The band gap and elastic constant C12 of 6 crystals that contain tellurium were computed in VASP 6.6.1 at the PBEsol level and are listed here.

```
crystal,structure,band gap (eV),C12 (GPa)
Na2CdSnTe4,I-42m,0.198,26.9
BeCd2Te3,P3m1,1.097,30.7
MgTe,zinc blende,2.346,31.8
In3Te2S,P-3m1,0.000,43.5
MgHgTe2,P4/mmm,0.000,46.2
ScTlTe2,P4/mmm,0.000,64.2
```

Crystals with a higher elastic constant C12 mostly have a smaller band gap. The tendency fails for MgTe and Na2CdSnTe4. Although MgTe has the higher elastic constant C12, 31.8 GPa against 26.9 GPa, its band gap of 2.346 eV is larger than the 0.198 eV of Na2CdSnTe4.